Calculated mean nearest-neighbour distance, net spin moment per atom and degree of spin polarisation near the Fermi level of crystals of space group P4/mmm

This table records the mean nearest-neighbour distance, net spin moment per atom and degree of spin polarisation near the Fermi level calculated for 8 crystals of space group P4/mmm. VASP 6.6.1 was used with PBEsol throughout.

| crystal | mean nearest-neighbour distance (Å) | net moment per atom (μB) | degree of spin polarisation (%) |
|---|---|---|---|
| Fe4Co3Rh | 2.45 | 2.176 | 62.63 |
| Fe4CoNi2Pt | 2.48 | 1.678 | 27.36 |
| MnFe3N | 2.00 | 1.627 | 33.28 |
| FeCo2Pt | 2.56 | 1.591 | 45.37 |
| Co7W | 2.45 | 0.996 | 55.96 |
| FeCuPt2 | 2.63 | 0.990 | 59.58 |
| GdIn5Rh | 2.87 | 0.983 | 28.66 |
| Ba2CeMoS6 | 2.65 | 0.141 | 31.97 |

Of the crystals in the table, GdIn5Rh had the largest mean nearest-neighbour distance, at 2.87 Å, and MnFe3N the smallest, at 2.00 Å. Crystals with a larger net spin moment per atom mostly had a smaller mean nearest-neighbour distance. One counterexample was Fe4Co3Rh, whose net spin moment per atom of 2.176 μB was larger than that of MnFe3N, at 1.627 μB. Its mean nearest-neighbour distance, 2.45 Å, was nevertheless larger than the 2.00 Å found for MnFe3N.